Net spin moments per atom of crystals of four elements

The entries in the table are the net spin moments per atom of 8 crystals of four elements, computed with LDA (VWN) in FLEUR. The crystal structures used here had been relaxed beforehand with PBEsol. The mean atomic mass is simply obtained from the formula, whereas the other values come from the calculations.

| crystal | structure | mean atomic mass (u) | net moment per atom (μB) |
|---|---|---|---|
| CoCuAgSn | F-43m | 87 | 0.0 |
| Eu4Te2SeS | P4/mmm | 122 | 3.5 |
| Sr2FeMoSe6 | Fm-3m | 80 | 0.4 |
| Co2NiCuPt2 | Pmn2_1 | 105 | 0.8 |
| Co3NiCu3Hg | P-6m2 | 78 | 0.6 |
| CaMgMn2Bi4 | Pmm2 | 126 | 0.0 |
| MnFeNi9Pt | P4mm | 70 | 0.9 |
| HfCoNiSi2 | P4_2/mmc | 70 | 0.0 |

If the crystals are sorted by mean atomic mass, their net spin moment per atom shows no clear pattern.

Calculations of this kind cannot tell us whether all of these crystals can actually be made, and some of them exist only on paper.